### Computed elastic constant C11 and volume per atom of crystals of space group Fm-3m

This data set lists the elastic constant C11 and volume per atom of 20 crystals of space group Fm-3m, all calculated with MACE-MPA-0 in MACE 0.3.16.

```
crystal    C11 (GPa)  volume per atom (Å³)
Li3In           32.8                 18.78
Cs2HfCl6        10.6                 34.88
ZrNbPb2O6      264.8                 14.34
FeAg3           89.8                 16.85
K2ZrRuO6       290.8                 13.41
Li3Pb           28.0                 19.19
Ni8CN          361.4                 10.18
NaNdTa2O6      400.8                 12.94
BaTi2SnO6      287.9                 12.70
La2AlFeO6      276.9                 11.62
NaGa3           35.4                 20.42
PaBa2SmO6      216.7                 18.07
Cs2NaMoF6       59.2                 18.73
CaLaBi2O6      234.9                 16.90
Sc7ZrN8        404.2                 11.57
Cs2TiCl6        11.8                 33.06
PaBa2NdO6      213.9                 18.45
Cs2PtI6         12.3                 45.97
TaNb3          229.3                 18.27
Li3Ga           29.6                 16.25
```

As a general tendency, the volume per atom is smaller where the elastic constant C11 is higher. PaBa2NdO6 and Li3Ga go against this tendency. The elastic constant C11 of PaBa2NdO6 (213.9 GPa) is higher than that of Li3Ga (29.6 GPa), yet its volume per atom (18.45 Å³) is larger than the volume per atom of Li3Ga (16.25 Å³).

For the 4 crystals in the table that contain caesium, the volume per atom averages 33.16 Å³, while the remaining crystals average 15.62 Å³. Cs2PtI6 has the largest volume per atom in this set, 45.97 Å³, while Ni8CN has the smallest, 10.18 Å³.